The Young's modulus, longitudinal speed of sound and formation energy given here for 14 crystals that contain indium are computed values. They come from r2SCAN calculations carried out with the unnamed plane-wave code.

```
crystal      structure  Young's modulus (GPa)  longitudinal speed of sound (km/s)  formation energy (eV/atom)
ScIn3C3       P6_3/mmc                 186.31                                 5.9                        0.39
In3AsN2          I-4m2                  88.67                                 4.7                       −0.02
In4Bi3As         P-43m                  47.10                                 3.1                       −0.13
Ga2In5N7           R3m                 164.49                                 5.9                       −0.18
Ga2In5Sb7          R3m                  59.94                                 3.7                       −0.22
InAu2Sn          P-6m2                  62.68                                 3.2                       −0.22
GaIn6Sb7            R3                  59.79                                 3.7                       −0.24
AlInSbAs          P3m1                  76.15                                 4.4                       −0.35
GaIn6P7             R3                  94.14                                 5.1                       −0.39
InAs       zinc blende                  73.88                                 4.2                       −0.39
GaIn2AsP2           Cm                  96.26                                 4.9                       −0.40
AlIn2AsP2           Cm                  95.33                                 5.2                       −0.48
Y3InN            Pm-3m                 167.02                                 5.6                       −1.20
Sc4AlInN6         Cmmm                 367.21                                 9.1                       −1.59
```

There is a tendency for longitudinal speed of sound and Young's modulus to move in the same direction. Crystals with a higher longitudinal speed of sound mostly show a higher Young's modulus. GaIn6Sb7 and InAu2Sn run against this trend. GaIn6Sb7 has the higher longitudinal speed of sound (3.7 km/s against 3.2 km/s). Yet its Young's modulus is lower, at 59.79 GPa against 62.68 GPa. The mean Young's modulus is 196.85 GPa for the 4 crystals that contain nitrogen. It is 85.16 GPa for all other crystals listed. Of all crystals listed, Sc4AlInN6 has the highest Young's modulus (367.21 GPa). In4Bi3As has the lowest Young's modulus (47.10 GPa).